## Results for films with (110) faces: mean nearest-neighbour distance and surface energy

The table lists the mean nearest-neighbour distance and surface energy of 12 films with (110) faces, as calculated with SevenNet-0 in SevenNet 0.13.0.

| crystal | crystal structure | film | mean nearest-neighbour distance (Å) | surface energy (J/m²) |
|---|---|---|---|---|
| FeCo4(110) | I4/mmm | 3.5 Å | 2.363 | 2.0 |
| Si2GeC(110) | I-42d | 7.0 Å | 1.982 | 0.9 |
| PbTe(110) | rock salt | 11.4 Å | 3.163 | 0.3 |
| Rh(110) | fcc | 8.0 Å | 2.597 | 2.0 |
| LiMgSn(110) | half-Heusler | 4.5 Å | 2.838 | 0.4 |
| TiV2W(110) | Heusler | 4.3 Å | 2.551 | 2.4 |
| AlN(110) | zinc blende | 7.7 Å | 1.854 | 2.2 |
| SiGeO4(110) | I4_1md | 8.6 Å | 1.780 | 0.8 |
| YInN2(110) | P4/mmm | 7.2 Å | 2.371 | 0.8 |
| Al2CoRu(110) | P4/mmm | 4.1 Å | 2.429 | 2.2 |
| VCrO4(110) | I4_1md | 6.8 Å | 1.824 | 0.6 |
| ScTaMnCo(110) | P4mm | 10.8 Å | 2.575 | 1.7 |

No clear connection between the surface energy and the mean nearest-neighbour distance can be seen among these crystals. Of all crystals listed, TiV2W(110) has the highest surface energy (2.4 J/m²), while PbTe(110) has the lowest (0.3 J/m²). The mean surface energy is 2.0 J/m² for the 3 crystals that contain cobalt and 1.2 J/m² for the others.